I ran rev-vdW-DF2 calculations in Quantum ESPRESSO 7.5 for 10 crystals of space group P3m1 that contain carbon, and the table gives the density, lattice parameter a and formation energy that came out of them. The column for mean atomic mass needs no calculation. It follows from the formula of each crystal. Not all of these crystals are known to be makeable, and calculations of this kind cannot settle that. Some exist only on paper.

| crystal | density (g/cm³) | a (Å) | mean atomic mass (u) | formation energy (eV/atom) |
|---|---|---|---|---|
| GePb2C | 8.594 | 3.6238 | 124.76 | 0.96 |
| GePb3C2 | 8.600 | 3.9495 | 119.71 | 1.17 |
| TaPbC2 | 10.170 | 3.4499 | 103.04 | 0.85 |
| Zr3Ge2Pb3C4 | 7.365 | 3.6354 | 90.71 | 0.50 |
| PtSiSnC | 8.940 | 3.2936 | 88.47 | 0.13 |
| TaSiSnC | 8.509 | 3.1440 | 84.94 | 0.49 |
| GeSn2C | 6.175 | 3.4783 | 80.52 | 0.59 |
| Hf2Si4Ge3C3 | 6.165 | 3.3519 | 60.27 | 0.11 |
| Si2GeC | 3.955 | 3.0377 | 35.20 | 0.18 |
| Si6GeC5 | 3.394 | 3.0680 | 25.10 | -0.08 |

On the whole, the lattice parameter a is larger where the mean atomic mass is higher, though not in every case. PtSiSnC and GeSn2C go against this: with 88.47 u against 80.52 u, PtSiSnC has the higher mean atomic mass, while its lattice parameter a (3.2936 Å) is smaller than that of GeSn2C (3.4783 Å). If I take the 5 crystals that contain silicon, their lattice parameters a average 3.1790 Å. For the rest of the table the average is 3.6274 Å. Of all the crystals here, GePb3C2 has the largest lattice parameter a (3.9495 Å), while Si2GeC has the smallest (3.0377 Å).